### Crystals that contain copper, with calculated effective electron mass and formation energy

Listed below are 6 crystals that contain copper together with their effective electron mass and formation energy. The values come from LDA calculations performed in VASP.

| crystal | structure | electron mass (mₑ) | formation energy (eV/atom) |
|---|---|---|---|
| CuSbI4 | P2/m | 0.2 | -0.5305 |
| YCuS2O8 | Amm2 | 0.6 | -2.0654 |
| Ga3InCu4O8 | C2/m | 0.5 | -1.5496 |
| ZnCu2SiSe4 | I-42m | 0.1 | -0.3841 |
| LiLa4CuO8 | Cmmm | 2.9 | -3.1653 |
| HfZnCu2Se4 | I-4 | 0.5 | -0.5744 |

Of all entries, ZnCu2SiSe4 shows the highest formation energy (-0.3841 eV/atom). At the other end stands LiLa4CuO8, with -3.1653 eV/atom. Taken as a whole, the entries with a higher formation energy show a smaller effective electron mass in most cases. Averaged over the 3 crystals that contain oxygen, the formation energy is -2.2601 eV/atom. The remaining crystals average -0.4963 eV/atom.

Whether all of these crystals can actually be made is not shown by such calculations, and some are known only on paper.